**Sheets that contain antimony: ionisation energy, electron affinity, layer spacing and minimum direct gap**

The ionisation energy, electron affinity, layer spacing and minimum direct gap given here for 10 sheets that contain antimony are results of LDA calculations carried out with CP2K.

| crystal | form | ionisation energy (eV) | electron affinity (eV) | layer spacing (Å) | minimum direct gap (eV) |
|---|---|---|---|---|---|
| BiSbN2F2 | 2 layers | 6.9 | 5.25 | 5.73 | 1.845 |
| Sb4Se3S3 | 2 layers | 5.2 | 4.35 | 5.72 | 0.988 |
| BiSbTeSe2 | parallel, Se over Bi | 5.4 | 4.82 | 9.90 | 0.642 |
| Bi5SbTe9 | 2 layers | 5.2 | 4.68 | 10.08 | 0.524 |
| BiSbTe3 | 2 layers | 5.1 | 4.64 | 10.04 | 0.477 |
| GeBiSbTe4 | 2 layers | 4.8 | 4.34 | 13.51 | 0.456 |
| SnBiSbTe4 | 2 layers | 4.9 | 4.54 | 13.63 | 0.395 |
| PbSb2Te4 | 2 layers | 4.9 | 4.57 | 13.65 | 0.362 |
| Sb2Te3 | 3 layers | 4.9 | 4.63 | 9.97 | 0.264 |
| Ge2Sb2Se5 | 2 layers | 4.9 | 4.74 | 15.66 | 0.162 |

Where the minimum direct gap is larger, the ionisation energy is usually higher too. This does not hold for GeBiSbTe4 and Sb2Te3. The minimum direct gap of GeBiSbTe4 is larger, 0.456 eV against 0.264 eV, while its ionisation energy is lower, 4.8 eV against 4.9 eV.